Here we compare 10 crystals that contain titanium by their density, refractive index and band gap. All values come from calculations with PBE in VASP.

| crystal | structure | density (g/cm³) | long-wavelength refractive index | band gap (eV) |
|---|---|---|---|---|
| TiO2 | P3_121 | 2.193 | 1.9 | 3.328 |
| SrTiO3 | Amm2 | 4.941 | 2.4 | 2.012 |
| CaTiO3 | R-3 | 3.631 | 2.2 | 3.643 |
| BaSr2Ti2SnO9 | P3m1 | 5.700 | 2.3 | 2.449 |
| LaTiTaO6 | P312 | 6.207 | 2.2 | 3.426 |
| Ti3CO8 | P3m1 | 1.944 | 1.8 | 2.672 |
| BaSrHfTiO6 | F-43m | 6.703 | 2.3 | 2.405 |
| ZrHf2TiO8 | C222 | 6.328 | 2.2 | 2.950 |
| Hf3TiO8 | Immm | 8.075 | 2.3 | 2.507 |
| NaSr2LaTi4O12 | P-42m | 4.977 | 2.5 | 1.849 |

Crystals with a higher refractive index mostly have a smaller band gap. The tendency does not hold for CaTiO3 and Ti3CO8. Although CaTiO3 has a higher refractive index (2.2 against 1.8), its band gap is larger than that of Ti3CO8 (3.643 eV against 2.672 eV). Of all entries, NaSr2LaTi4O12 has the highest refractive index, at 2.5, and Ti3CO8 the lowest refractive index, at 1.8.